Ionisation energy, band gap and electron affinity across films with (100) faces

We calculated the ionisation energy, band gap and electron affinity of 16 films with (100) faces with LDA, using CP2K 2026.2, and collect the values below. Before these calculations, all structures were relaxed with a different method, PBE.

\begin{tabular}{lrrrrr}
\hline
crystal & crystal structure & film & ionisation energy (eV) & band gap (eV) & electron affinity (eV) \\
\hline
GeSnO4(100) & P-42\_1m & 4.7 Å & 8.2 & 2.01 & 6.2 \\
Ga2O3(100) & C2/m & 6.1 Å & 7.5 & 1.87 & 5.6 \\
CaMnO3(100) & Pnma & 10.7 Å & 5.8 & 0.24 & 5.6 \\
Si3GeC2(100) & Imm2 & 6.5 Å & 5.2 & 0.33 & 4.9 \\
GaInAsP(100) & Pmn2\_1 & 6.2 Å & 5.3 & 0.56 & 4.8 \\
ZrSO(100) & P4/nmm & 9.0 Å & 6.3 & 1.56 & 4.7 \\
GaInSbAs(100) & Pmm2 & 10.9 Å & 4.7 & 0.34 & 4.3 \\
Cd2SnTe3(100) & I4/mmm & 4.4 Å & 5.3 & 0.96 & 4.3 \\
Zn3Cd2TeSe4(100) & Imm2 & 6.3 Å & 5.6 & 1.41 & 4.2 \\
Ga2In3As4P(100) & Imm2 & 4.2 Å & 5.2 & 1.15 & 4.1 \\
GaAlN2(100) & Pmn2\_1 & 7.9 Å & 6.0 & 2.09 & 3.9 \\
Si4Ge(100) & C2/m & 16.9 Å, H-capped & 4.7 & 0.89 & 3.8 \\
Sc3GaN4(100) & I4/mmm & 6.7 Å & 4.3 & 0.96 & 3.3 \\
Si2Ge3Sn(100) & I-4m2 & 6.1 Å, H-capped & 4.4 & 1.08 & 3.3 \\
Mg5ZnO6(100) & C2/m & 6.4 Å & 5.3 & 2.85 & 2.5 \\
Na4ZrCO6(100) & C2 & 9.3 Å & 4.5 & 2.79 & 1.8 \\
\hline
\end{tabular}

The electron affinity and the ionisation energy tend to move together. Where the electron affinity is larger, the ionisation energy is mostly higher too. Compare Si3GeC2(100) and GaAlN2(100): the electron affinity is 4.9 eV for Si3GeC2(100) and 3.9 eV for GaAlN2(100), while the ionisation energy is 5.2 eV and 6.0 eV. Against the tendency, the ionisation energy of Si3GeC2(100) is lower.

The comparison of GaInSbAs(100) with Mg5ZnO6(100) gives one more exception. With 4.3 eV, the electron affinity of GaInSbAs(100) is larger than the 2.5 eV of Mg5ZnO6(100), but the ionisation energy of GaInSbAs(100) is lower, 4.7 eV against 5.3 eV. The 6 crystals that contain oxygen have a mean ionisation energy of 6.3 eV, the others one of 5.1 eV. The ionisation energy is highest for GeSnO4(100) at 8.2 eV and lowest for Sc3GaN4(100) at 4.3 eV.